### Results for crystals of space group I-4: band gap, lattice parameter a and formation energy

For 10 crystals of space group I-4 I calculated the band gap, lattice parameter a and formation energy with revPBE, using SIESTA, and the following table sets out the results.

```
crystal    band gap (eV)  a (Å)  formation energy (eV/atom)
GaInCdSe4           1.17   5.95                     -0.6422
SnSiO4              3.04   5.26                     -1.8093
GeSnO4              2.55   5.46                     -1.2239
ZrHfGe2O8           3.63   4.94                     -2.4487
Ga2CdSe4            1.37   5.96                     -0.6583
SnCO4               2.44   4.88                     -1.0067
Cu2ZnSnS4           0.15   5.55                     -0.4153
Si5GeN8             3.45   6.57                     -0.7758
In2CdSe4            1.04   6.09                     -0.6235
ZrZnCu2S4           1.14   5.51                     -0.7842
```

As a rough rule, the larger the lattice parameter a, the higher the formation energy, with some exceptions. Compare Si5GeN8 and Cu2ZnSnS4. The lattice parameter a is 6.57 Å for Si5GeN8 and 5.55 Å for Cu2ZnSnS4, the formation energy -0.7758 eV/atom and -0.4153 eV/atom. Here the crystal with the larger lattice parameter a has the lower formation energy, contrary to the trend. Another exception I want to point out is SnSiO4 against SnCO4: SnSiO4 has the larger lattice parameter a (5.26 Å versus 4.88 Å), but its formation energy of -1.8093 eV/atom is lower than the -1.0067 eV/atom of SnCO4. The 4 crystals that contain oxygen have a mean lattice parameter a of 5.13 Å, the others one of 5.94 Å. The lattice parameter a hardly separates ZrHfGe2O8 from SnCO4, at 4.94 Å and 4.88 Å, while the formation energy does, at -2.4487 eV/atom and -1.0067 eV/atom.